We calculated the gap between filled and empty levels and distance to the site's neighbours of 8 point defects in crystals that contain aluminium with SG4, using VASP 6.6.1, and collect the results in the table below.

```
crystal,crystal structure,defect,gap between filled and empty levels (eV),mean distance to neighbours (Å)
AlN,wurtzite,"Cl-doped, cell of 72 atoms",0.000,2.38
AlGa7N8,P3m1,4.17% C,0.000,1.95
Al6InSb7,R3m,"Ga-doped, cell of 56 atoms",0.841,2.63
BaLaAlS4,P2_1/m,"Sc-doped, cell of 28 atoms",1.568,2.66
Al2O3,R-3c,"Co-doped, cell of 70 atoms",1.884,1.92
Al4Bi2O9,Pbam,"Se-doped, cell of 30 atoms",1.886,2.48
Mg2AlAgS4,I-42m,"Zn-doped, cell of 40 atoms",2.314,2.34
MgAl2O4,Cmcm,6.25% S,3.841,2.21
```

Of all entries, the distance to the site's neighbours is largest for Sc-doped BaLaAlS4, at 2.66 Å, and smallest for Co-doped Al2O3, at 1.92 Å. Within this set, the distance to the site's neighbours and the gap between filled and empty levels show no clear relation to each other.